Crystals that contain silicon: formation energy, density and volume per atom

This table contains 13 crystals that contain silicon. Their formation energy, density and volume per atom were not taken from experiment but calculated with PBEsol in the unnamed code.

```
crystal            formation energy (eV/atom)  density (g/cm³)  volume per atom (Å³)
Si5Ge3 (Amm2)                           0.011              3.5                20.959
SiGe2Sn (Pmn2_1)                        0.048              4.9                24.590
ZnSiPbSe4 (I-4)                        -0.390              5.2                28.154
SnGeSiC (Cm)                            0.363              5.4                17.741
NbSi2 (P6_422)                         -0.663              5.7                14.384
Si5Pb3 (Amm2)                           0.363              6.0                26.455
LaCuSi (P6_3/mmc)                      -0.619              6.2                20.715
Pd6MoSi6 (P6/mmm)                      -0.344              8.0                14.490
Nb5WSi4 (P4/mmm)                       -0.298              8.1                15.538
Pd2SiGe (Pm)                           -0.565              8.6                15.173
Ni7PtSiGe7 (Cm)                        -0.410              8.9                13.357
VW2Si4Ge2 (Cm)                         -0.336              9.2                13.626
ZrHfW2Si4 (Pm)                         -0.458             10.1                15.473
```

At the upper end of the range of volume per atom lies ZnSiPbSe4 with 28.154 Å³. At the lower end lies Ni7PtSiGe7 with 13.357 Å³. A tendency is seen for the density to be lower where the volume per atom is larger.

An exception to this tendency is Nb5WSi4: its volume per atom is larger than that of NbSi2 (15.538 Å³ against 14.384 Å³), yet its density is higher (8.1 g/cm³ against 5.7 g/cm³). Density is set by mean atomic mass over volume per atom, and the heavier atoms of Nb5WSi4 (76.1 u against 49.7 u for NbSi2) more than offset its larger volume per atom. As a result, Nb5WSi4 is the denser of the two. Likewise, a larger volume per atom is obtained for ZnSiPbSe4 than for Si5Ge3 (28.154 Å³ against 20.959 Å³), while the density of ZnSiPbSe4, at 5.2 g/cm³, is higher than the 3.5 g/cm³ computed for Si5Ge3. The mean atomic mass is 88.1 u for ZnSiPbSe4 and 44.8 u for Si5Ge3. This difference is large enough to make ZnSiPbSe4 the denser crystal despite its larger volume per atom. Si5Ge3 and LaCuSi have nearly the same volume per atom (20.959 Å³ and 20.715 Å³), but clearly different values of the density (3.5 g/cm³ and 6.2 g/cm³). The 3 crystals that contain tungsten have a mean volume per atom of 14.879 Å³, the remaining ones a mean of 19.602 Å³.